## Calculated values of defect formation energy and density of states near the Fermi level for point defects in crystals that contain selenium

Calculations with PBE+D3(BJ) in GPAW supply the defect formation energy and density of states near the Fermi level of 8 point defects in crystals that contain selenium, and the table collects the results.

```
crystal	crystal structure	defect	defect formation energy (eV)	DOS within 0.4 eV of the Fermi level (states/eV per atom)
TaMoSe2S2	P3m1	Ta vacancy, cell of 23 atoms	4.418	0.254
TaSeS	P3m1	Ta vacancy (site 4 of 4), cell of 35 atoms	4.116	0.559
VSe2	CdI2 type	V vacancy, +1.5% biaxial strain in the (0001) plane, cell of 23 atoms	3.447	0.651
TaPtSe2S2	P-3m1	Ta vacancy, cell of 23 atoms	3.407	0.323
TiSnSe2S2	P3m1	Sn-on-Ti antisite, cell of 24 atoms	2.737	0.160
Pt3TeSe5	P3m1	Se vacancy (site 1 of 5), cell of 35 atoms	1.987	0.321
TiMoSe2S2	P3m1	Ti-on-Mo antisite, cell of 24 atoms	-0.404	0.504
TaWSeS3	P3m1	S-on-Se antisite, cell of 24 atoms	-0.561	0.349
```

The defect formation energy does not appear to follow the density of states near the Fermi level in any clear way for these crystals. The density of states near the Fermi level ranges from 0.160 states/eV per atom for the Sn-on-Ti antisite in TiSnSe2S2 up to 0.651 states/eV per atom for the V vacancy in VSe2, so these two crystals mark the lowest and the highest density of states near the Fermi level in the table. All defects are taken to be neutral, and the energies are given for atoms exchanged with the pure elements.